We report the calculated change in volume per atom and distance to the site's neighbours of 6 antimony-doped crystals. All values come from AM05 runs in VASP.

```
crystal	crystal structure	defect	change in volume (%)	mean distance to neighbours (Å)
LaSn3	Cu3Au type	Sb-doped, cell of 32 atoms	-0.02	3.35
Li3Bi	Fm-3m	Sb-doped, cell of 32 atoms	-0.98	2.86
TiTa2Si2	P4/mbm	Sb-doped, cell of 30 atoms	2.23	2.70
Si4Ge7Sn	P3m1	Sb-doped, cell of 36 atoms	2.33	2.66
Ge	P6_3/mmc	Sb-doped, cell of 32 atoms	2.16	2.65
Si2Ge3C	P3m1	Sb-doped, cell of 24 atoms	3.03	2.55
```

In most cases, the distance to the site's neighbours is smaller where the change in volume per atom is larger. Sb-doped LaSn3 departs from this trend: its change in volume per atom of -0.02 % exceeds the -0.98 % of Sb-doped Li3Bi, yet its distance to the site's neighbours of 3.35 Å is larger than the 2.86 Å of Sb-doped Li3Bi. At the extremes of change in volume per atom lie Sb-doped Si2Ge3C, with 3.03 %, and Sb-doped Li3Bi, with -0.98 %.